The table lists mean nearest-neighbour distance and elastic constant C11 for 10 crystals that contain nickel, calculated with MACE-MPA-0 in MACE.

| crystal | mean nearest-neighbour distance (Å) | C11 (GPa) |
|---|---|---|
| Ni2SeS (R-3m) | 2.3852 | 176 |
| FeCoNi2 (I-4m2) | 2.5129 | 254 |
| Fe7Co3NiPd3 (P4mm) | 2.5440 | 245 |
| La2CoNiS6 (R-3) | 2.4378 | 132 |
| MnFeNi5Pd (P4/mmm) | 2.5121 | 260 |
| TiNi2 (cubic Laves) | 2.5145 | 254 |
| TiNbNi4 (F-43m) | 2.5287 | 281 |
| Fe2Ni3Pt3 (P4mm) | 2.5679 | 318 |
| HfNiGe5 (P4/mmm) | 2.5961 | 116 |
| MnGaNi2 (Heusler) | 2.5196 | 167 |

In this set, mean nearest-neighbour distance does not follow elastic constant C11 in any clear way. The largest mean nearest-neighbour distance in the table belongs to HfNiGe5 (2.5961 Å), the smallest to Ni2SeS (2.3852 Å).